For 15 crystals of space group Pmm2, the bulk modulus and volume per atom were calculated with PBEsol in the unnamed plane-wave code. The results are given in the following table.

\begin{tabular}{lrr}
\hline
crystal & bulk modulus (GPa) & volume per atom (Å³) \\
\hline
GaAg6Sb & 102.9 & 17.6 \\
Al2GaInSb4 & 50.4 & 30.3 \\
TaGaCd2P4 & 72.0 & 23.0 \\
GaInAs2 & 60.9 & 25.4 \\
TaGaCd2As4 & 61.5 & 25.5 \\
Ta2NbVN4 & 347.7 & 10.1 \\
CuIrW2 & 308.0 & 14.2 \\
Au3Sb & 116.8 & 19.1 \\
LuZrHf2 & 91.0 & 22.9 \\
AlGa3SbAsP2 & 71.5 & 22.7 \\
TaNbCN & 321.9 & 10.9 \\
AlGaBiN & 72.1 & 19.4 \\
RuOsB4 & 317.1 & 8.9 \\
GaIn3Sb3As & 47.5 & 31.4 \\
Al2B4AsP5 & 126.0 & 14.5 \\
\hline
\end{tabular}

The data indicate that bulk modulus and volume per atom tend to move in opposite directions. A higher bulk modulus is mostly accompanied by a smaller volume per atom. One exception is TaGaCd2P4, compared with AlGa3SbAsP2. Although the bulk modulus of TaGaCd2P4 is higher (72.0 GPa against 71.5 GPa), its volume per atom (23.0 Å³) is larger than that of AlGa3SbAsP2 (22.7 Å³). Of the crystals in the table, Ta2NbVN4 has the highest bulk modulus, at 347.7 GPa, and GaIn3Sb3As has the lowest, at 47.5 GPa. Averaged over the 8 crystals that contain gallium, the bulk modulus is 67.3 GPa. For the others, the average is 232.6 GPa.

The calculations say nothing about whether these crystals can be made, and some of them have so far existed only on paper.